## Formation energy, density and maximum zone-centre phonon frequency without LO shift for crystals that contain tellurium

Calculations with SevenNet-l3i5 in SevenNet 0.13.0 supplied the formation energy, density and maximum zone-centre phonon frequency without LO shift shown here for 13 crystals that contain tellurium.

```
crystal              formation energy (eV/atom)  density (g/cm³)  max. phonon at Γ, no LO shift (cm⁻¹)
Pt3Te4Se2 (Cm)                            -0.41              8.9                                169.33
CaTi2PbTeO5 (Amm2)                        -2.32              5.1                                776.76
GeSb2Te2Se2 (Imm2)                        -0.10              5.8                                182.23
Mn2Zn2Te3Se (P3m1)                        -0.19              6.3                                153.98
Sc2CdTe4 (I-4)                            -0.83              4.5                                230.74
Zn2TeSe (R3m)                             -0.57              5.3                                192.54
Mg3CdCu2Te6 (Pm)                          -0.48              4.7                                246.46
Cd3Te2Se (P6_3mc)                         -0.51              5.4                                168.16
BiTe (rock salt)                          -0.08              8.1                                 53.06
CsGaTeSe (Pmm2)                           -0.73              4.2                                212.88
SnTe2O6 (Pa-3)                            -1.21              4.8                                792.60
GeBi2Te4 (I-4m2)                          -0.09              7.0                                106.79
BaPt2Te3 (P4_12_12)                       -0.79              7.7                                210.58
```

As a rule, though not always, the entries with a higher formation energy show a lower maximum zone-centre phonon frequency without LO shift. Consider Mg3CdCu2Te6 and BaPt2Te3. Although the formation energy of Mg3CdCu2Te6 is higher (-0.48 eV/atom against -0.79 eV/atom), its maximum zone-centre phonon frequency without LO shift is higher: 246.46 cm⁻¹ against 210.58 cm⁻¹. At 792.60 cm⁻¹, the maximum zone-centre phonon frequency without LO shift of SnTe2O6 is the highest listed. BiTe sits at the other end with 53.06 cm⁻¹.